Calculated maximum zone-centre phonon frequency without LO shift and mean nearest-neighbour distance of crystals of three elements

For 13 crystals of three elements, the table gives maximum zone-centre phonon frequency without LO shift and mean nearest-neighbour distance. The values come from rVV10 calculations that I run in the unnamed plane-wave code. Unlike the other columns, the mean atomic mass follows directly from the formula.

| crystal | max. phonon at Γ, no LO shift (cm⁻¹) | mean atomic mass (u) | mean nearest-neighbour distance (Å) |
|---|---|---|---|
| GaInTe3 (Cmc2_1) | 209.32 | 113 | 2.7354 |
| In2ICl (Amm2) | 117.85 | 98 | 3.0463 |
| Pb2SeS (P4/nmm) | 177.47 | 131 | 3.0203 |
| Y2Ge2O5 (P-3m1) | 459.55 | 45 | 2.3172 |
| HfSnS4 (P2/m) | 313.78 | 71 | 2.5833 |
| Sc2Ge2S5 (P-3m1) | 336.57 | 44 | 2.6294 |
| Ge7SnSe8 (Cm) | 208.58 | 79 | 2.6249 |
| GaInSe2 (R3m) | 248.71 | 86 | 2.6115 |
| AlBN2 (P-6m2) | 1203.62 | 16 | 1.6620 |
| BiSeBr (Pnma) | 175.25 | 123 | 2.9066 |
| Sn4TeS7 (P3m1) | 317.36 | 69 | 2.7043 |
| SnBr2F2 (Cmmm) | 397.42 | 63 | 2.2732 |
| GePbSe3 (P3m1) | 197.05 | 103 | 2.7962 |

In2ICl has the lowest maximum zone-centre phonon frequency without LO shift, 117.85 cm⁻¹, and AlBN2 the highest, 1203.62 cm⁻¹. I see a tendency for the mean atomic mass to be lower in crystals whose maximum zone-centre phonon frequency without LO shift is higher. Against this tendency, GaInTe3 has a higher maximum zone-centre phonon frequency without LO shift than In2ICl (209.32 cm⁻¹ against 117.85 cm⁻¹) and yet a higher mean atomic mass (113 u against 98 u).